Point defects in crystals that contain oxygen: maximum atomic spin moment, maximum gap near the Fermi level and distance to the site's neighbours

We look at the maximum atomic spin moment, maximum gap near the Fermi level and distance to the site's neighbours of 7 point defects in crystals that contain oxygen. The numbers are calculated, not measured. The method is PBE, and the program is GPAW.

```
crystal,crystal structure,defect,max. spin moment of an atom (μB),max. gap near the Fermi level (eV),mean distance to neighbours (Å)
SiO2,C2,"Al-doped, cell of 24 atoms",0.2,5.33,1.7606
Si2N2O,Cmc2_1,12.5% Bi,0.2,3.28,2.1734
LaYO3,P3m1,"25% Ti, −1.2% biaxial strain in the (0001) plane",0.3,2.84,1.9033
SnO2,–,"25% In, sheet",0.1,2.56,2.1815
Zr3N2O3,Cmc2_1,25% C,0.2,1.76,2.2189
SrCu2O2,I4_1/amd,12.5% F,0.1,0.87,2.4963
CdSnO3,R32,"In-doped, cell of 30 atoms",0.1,0.49,2.2160
```

The distance to the site's neighbours and the maximum gap near the Fermi level tend to move in opposite directions. A larger distance to the site's neighbours mostly comes with a smaller maximum gap near the Fermi level. An exception appears with Si2N2O with 12.5% Bi and LaYO3 with 25% Ti. Of the two, Si2N2O with 12.5% Bi has the larger distance to the site's neighbours: 2.1734 Å versus 1.9033 Å. Its maximum gap near the Fermi level, however, is larger: 3.28 eV versus 2.84 eV. The largest distance to the site's neighbours in the table is that of SrCu2O2 with 12.5% F. The smallest is that of Al-doped SiO2.